For 6 crystals of space group P6_3/mcm, the minimum direct gap and lattice parameter c were calculated with r2SCAN in VASP. The results are given in the following table.

| crystal | minimum direct gap (eV) | c (Å) |
|---|---|---|
| Tl2CO3 | 1.4 | 7.099 |
| K2CO3 | 5.0 | 6.827 |
| Rb2CO3 | 4.5 | 7.200 |
| Cs2CO3 | 3.9 | 7.630 |
| Li2CO3 | 4.8 | 5.276 |
| Na2CO3 | 5.4 | 5.934 |

The lattice parameter c tends to decrease as the minimum direct gap increases. Crystals whose minimum direct gap is larger mostly show a smaller lattice parameter c. The tendency is not followed by K2CO3 and Li2CO3. Here K2CO3 has the larger minimum direct gap, 5.0 eV compared with 4.8 eV, while its lattice parameter c of 6.827 Å is larger than the value of 5.276 Å for Li2CO3. The largest minimum direct gap in the table belongs to Na2CO3 (5.4 eV). The smallest belongs to Tl2CO3 (1.4 eV).